Band gap and volume per atom across crystals that contain indium

Calculations with HSE06 in VASP supplied the band gap and volume per atom shown for the 13 crystals that contain indium in this table. Unlike the other columns, the mean atomic mass comes from the formula alone and not from the calculations.

| crystal | structure | band gap (eV) | volume per atom (Å³) | mean atomic mass (u) |
|---|---|---|---|---|
| InSb | zinc blende | 0.33 | 35.0 | 118 |
| InAgTeSe | Pc | 0.66 | 31.2 | 107 |
| In2CuBiSe2 | I-4m2 | 0.00 | 29.0 | 110 |
| GaInAsP | Ima2 | 1.09 | 24.3 | 73 |
| ScInS2 | R3m | 0.88 | 22.8 | 56 |
| InAs | rock salt | 0.00 | 22.7 | 95 |
| GaIn3As4 | Pm-3m | 0.00 | 22.0 | 89 |
| LiInSe2 | R-3m | 1.67 | 21.5 | 70 |
| InAg3 | Cu3Au type | 0.00 | 18.7 | 110 |
| InAsO3 | R3m | 4.24 | 15.7 | 48 |
| AlInO2 | I4mm | 3.39 | 15.0 | 43 |
| GaInAg2O4 | P2/c | 1.77 | 13.4 | 58 |
| VInO4 | P2/c | 3.11 | 10.9 | 38 |

Crystals with a larger band gap tend to have a lower mean atomic mass, though the trend is not strict. Compare InSb with InAs. The former has the larger band gap, 0.33 eV against 0.00 eV, but its mean atomic mass is higher, 118 u against 95 u. A mean band gap of 3.13 eV is found for the 4 crystals that contain oxygen, compared with 0.51 eV for all other entries. The calculations leave open whether all of these crystals can be prepared, and some of them exist only as computed structures.